# Computed maximum shift of a host atom and outward shift of the neighbours for point defects in crystals that contain hafnium

Below are the maximum shift of a host atom and outward shift of the neighbours of 11 point defects in crystals that contain hafnium. All values come from calculations with MACE-MPA-0 in MACE.

```
crystal	crystal structure	defect	max. shift of a host atom (Å)	mean outward shift of neighbours (Å)
HfSeS	–	Hf vacancy (next to 1 S and 5 Se), sheet, cell of 26 atoms	1.97	-0.28
Zr3Hf4Sn	Pmm2	Zr vacancy (site 3 of 3), cell of 31 atoms	0.14	-0.04
ZrHfAs4	Pmn2_1	Zr vacancy, cell of 23 atoms	0.17	-0.03
ZrHfC2	R-3m	Hf-on-Zr antisite, cell of 28 atoms	0.02	-0.02
HfTiSi4	Amm2	Si vacancy (site 3 of 4), cell of 29 atoms	0.10	0.00
ZrHf2SnO8	I-42m	Zr-on-Hf antisite, cell of 24 atoms	0.03	0.03
Hf2TiC2N	I4mm	N vacancy, cell of 29 atoms	0.07	0.07
HfO2	P4_2/nmc	O vacancy, cell of 23 atoms	0.15	0.08
ZrHf3O8	P1	Hf vacancy (site 1 of 3), cell of 23 atoms	0.72	0.24
ZrHfTe2S2	–	Te vacancy (next to 1 Hf and 2 Zr), sheet, cell of 35 atoms	0.28	0.26
HfTiSi2C4	P3m1	Si vacancy (site 2 of 2), cell of 31 atoms	1.13	0.55
```

Of all entries, the Hf vacancy in HfSeS shows the largest maximum shift of a host atom and the Hf-on-Zr antisite in ZrHfC2 the smallest, with 1.97 Å and 0.02 Å respectively. No clear link between the maximum shift of a host atom and the outward shift of the neighbours appears among these crystals.